Table of work function and density of states near the Fermi level for films with (100) faces

Here you find 10 films with (100) faces. For each of them, the work function and density of states near the Fermi level were calculated with PBE in VASP, and the table shows the results.

| crystal | crystal structure | film | work function (eV) | DOS within 0.2 eV of the Fermi level (states/eV per atom) |
|---|---|---|---|---|
| LiY3Ag(100) | – | 8 Å, Li at the surface | 3.21 | 1.3 |
| BaAgRhAs2(100) | I-4m2 | 8.9 Å | 3.86 | 0.5 |
| AlWBi(100) | I4mm | 5.3 Å | 3.90 | 0.7 |
| Fe2CoNi(100) | Imm2 | 6.2 Å | 4.23 | 0.9 |
| WMoSi4(100) | – | 9 Å, Mo at the surface | 4.28 | 0.5 |
| Ti2CoNiSi2(100) | Pmn2_1 | 5.5 Å | 4.47 | 1.0 |
| AlCo2Ni(100) | I4/mmm | 5.3 Å | 4.51 | 1.4 |
| NiPd(100) | Pmmn | 6.7 Å | 4.51 | 1.8 |
| MnP(100) | Pnma | 7.8 Å | 4.84 | 0.7 |
| WSi2(100) | I4/mmm | 6.5 Å | 4.94 | 0.7 |

No clear connection between the work function and the density of states near the Fermi level can be seen in this table. Ti2CoNiSi2(100) (work function 4.47 eV, density of states near the Fermi level 1.0 states/eV per atom) and NiPd(100) (work function 4.51 eV, density of states near the Fermi level 1.8 states/eV per atom) show that two crystals with nearly equal work function can differ clearly in density of states near the Fermi level.